This table gathers calculated values of maximum zone-centre phonon frequency without LO shift and volume per atom for 12 crystals that contain tin. The calculations used optB88-vdW and were run in SIESTA.

```
crystal   structure  max. phonon at Γ, no LO shift (cm⁻¹)  volume per atom (Å³)
ZnSnSb2       I-42d                                 190.8                  32.6
SnPb          I-4m2                                  95.4                  31.6
SnPb3O        Pm-3m                                 129.4                  27.0
GaSn          I-4m2                                 126.6                  25.0
Si3Sn        P2_1/m                                 461.4                  24.2
ZnSn          I-4m2                                 147.7                  23.4
Rb2Sn2O5     P4/mmm                                 643.3                  17.1
SnCN2          R-3m                                1830.2                  16.8
Y2SnPbO6        R32                                 641.9                  15.6
CuSnO2         P4mm                                 514.0                  15.4
ZnSnN2         R-3m                                 532.1                  11.8
HfSnO4        P-4m2                                 662.8                  11.7
```

The volume per atom ranges from 11.7 Å³ for HfSnO4 to 32.6 Å³ for ZnSnSb2. As a general tendency, the maximum zone-centre phonon frequency without LO shift is lower in crystals whose volume per atom is larger. An exception appears for ZnSnSb2 and GaSn, where ZnSnSb2 has the larger volume per atom (32.6 Å³ against 25.0 Å³) but a higher maximum zone-centre phonon frequency without LO shift (190.8 cm⁻¹ against 126.6 cm⁻¹). For Rb2Sn2O5 and SnCN2, the volume per atom is almost the same (17.1 Å³ and 16.8 Å³), while the maximum zone-centre phonon frequency without LO shift differs markedly (643.3 cm⁻¹ and 1830.2 cm⁻¹). For the 5 crystals that contain oxygen, the volume per atom averages 17.4 Å³. The other crystals average 23.6 Å³.